For this report I calculated the lattice parameter a, band gap and density of states near the Fermi level of 9 crystals of space group I4/mmm that contain nitrogen, using r2SCAN in GPAW, and the results are gathered in the table below.

```
crystal	a (Å)	band gap (eV)	DOS within 0.2 eV of the Fermi level (states/eV per atom)
Ba2CaN2	4.12	0.000	0.784
ZrTi2CN2	3.15	0.000	0.379
Sr2CaN2	3.82	0.000	0.568
Nb4N3	4.39	0.000	0.361
TaNb2N3	3.11	0.000	0.417
Ta2Nb2CN3	4.42	0.000	0.454
KN2	4.07	0.000	0.621
Hf4CN3	4.55	0.000	0.244
Zr2TaN3	3.20	0.000	0.350
```

I could not find a clear connection between the density of states near the Fermi level and the lattice parameter a in these results. Of the crystals in the table, Hf4CN3 has the largest lattice parameter a (4.55 Å) and TaNb2N3 has the smallest lattice parameter a (3.11 Å).